The table lists the work function and density of states near the Fermi level of 9 films that contain silicon. The values were calculated with vdW-DF-cx in SIESTA 5.4.2. Before the calculations, all structures were relaxed with PBE.

```
crystal	crystal structure	film	work function (eV)	DOS within 0.2 eV of the Fermi level (states/eV per atom)
Co2PtSi6(001)	Immm	17.3 Å	4.80	0.38
PdPtSi2(010)	Pmc2_1	12.1 Å	4.78	0.47
NiSi(001)	P2_13	4.5 Å	4.75	0.40
CoAuSi2(100)	Pmn2_1	7.0 Å	4.70	0.57
Ni2SiGe(110)	Pmm2	4.6 Å	4.68	0.40
PdPtSiGe(010)	Pmc2_1	12.3 Å	4.67	0.45
TiSiGe(110)	F222	6.4 Å	4.58	0.48
W3MoSi8(010)	Immm	7.9 Å	4.51	0.62
Ba3Al2Si2(010)	Immm	12.8 Å	1.90	0.59
```

The work function of Co2PtSi6(001) is 4.80 eV. This is the largest value in the table. The work function of Ba3Al2Si2(010) is the smallest, at 1.90 eV. The table shows a tendency. The larger the work function, the lower the density of states near the Fermi level, in most cases. PdPtSi2(010) and Ni2SiGe(110) are an exception. PdPtSi2(010) has the larger work function (4.78 eV against 4.68 eV). Yet its density of states near the Fermi level is higher, at 0.47 states/eV per atom against 0.40 states/eV per atom. CoAuSi2(100) and Ni2SiGe(110) have nearly the same work function, 4.70 eV and 4.68 eV. Their density of states near the Fermi level differs clearly, at 0.57 states/eV per atom and 0.40 states/eV per atom.